Quasiparticle mass enhancement and maximum instantaneous d-shell moment for crystals of two elements

Calculations with PBEsol+DMFT in w2dynamics supplied the quasiparticle mass enhancement and maximum instantaneous d-shell moment shown here for 12 crystals of two elements. Structures used here were relaxed beforehand with r2SCAN. The calculations assume a paramagnet at 600 K.

| crystal | structure | mass enhancement | max. instantaneous moment of a d shell (μB) |
|---|---|---|---|
| Pd2Pt7 | P-31m | 1.03 | 0.8 |
| AlPd4 | I4/m | 1.05 | 0.7 |
| NiSi2 | fluorite | 1.06 | 1.0 |
| NbPt2 | I4/mmm | 1.08 | 1.7 |
| Nb3Au | Cmmm | 1.10 | 1.7 |
| Mo2C | P-31m | 1.11 | 1.7 |
| Pd3Pt | Cu3Au type | 1.12 | 0.7 |
| Cu8Ru | I4/mmm | 1.22 | 1.5 |
| VPt2 | Immm | 1.26 | 1.9 |
| FeSi2 | P4/mmm | 1.35 | 1.6 |
| MnGa4 | Im-3m | 1.72 | 2.0 |
| Mn3Si | Pm-3n | 2.35 | 2.2 |

At 2.35, the quasiparticle mass enhancement of Mn3Si is the largest listed. Pd2Pt7 sits at the other end with 1.03. In general, a larger maximum instantaneous d-shell moment goes with a larger quasiparticle mass enhancement in this table. Consider NbPt2 and Pd3Pt. Although the maximum instantaneous d-shell moment of NbPt2 is larger (1.7 μB against 0.7 μB), its quasiparticle mass enhancement is smaller: 1.08 against 1.12. Crystals that contain silicon, 3 in all, reach a mean quasiparticle mass enhancement of 1.59. The remaining ones come to 1.19.